In the table, 8 crystals that contain indium are given with their formation energy and density, which were obtained from PBE calculations in CP2K. The mean atomic mass column is obtained from the formula alone, not from the calculations.

| crystal | structure | formation energy (eV/atom) | density (g/cm³) | mean atomic mass (u) |
|---|---|---|---|---|
| Ca2VInO6 | P2_1/c | -2.3329 | 4.55 | 34.19 |
| In4As2PN | R3m | -0.0213 | 5.33 | 81.76 |
| ScAlGaInSe6 | R3 | -0.8283 | 5.10 | 73.03 |
| AlInO3 | R-3c | -2.1702 | 6.10 | 37.96 |
| Li2AlInS4 | I-4 | -1.1435 | 2.70 | 35.49 |
| InBi | CsCl type | 0.0586 | 8.97 | 161.90 |
| Zr4Hf3In | Pmm2 | -0.0592 | 9.16 | 126.90 |
| Y4InPd4Bi | P4/m | -0.8779 | 8.00 | 110.51 |

When the crystals are compared by mean atomic mass, those with the higher values are mostly found to have a higher density too. In4As2PN and AlInO3 go against this. Although the mean atomic mass of In4As2PN (81.76 u) is higher than that of AlInO3 (37.96 u), a lower density is obtained for In4As2PN: 5.33 g/cm³ against 6.10 g/cm³. The lower density of In4As2PN compared with AlInO3 comes from the room its atoms take up: 25.489 Å³ per atom, against 10.325 Å³. Its atoms are heavier, but density is the mean atomic mass over the volume per atom, and here the difference in volume dominates. The 3 crystals that contain aluminium have a mean density of 4.63 g/cm³, the others one of 7.20 g/cm³. For Zr4Hf3In, a density of 9.16 g/cm³ is calculated, which is the highest in the table. The lowest density is that of Li2AlInS4, 2.70 g/cm³.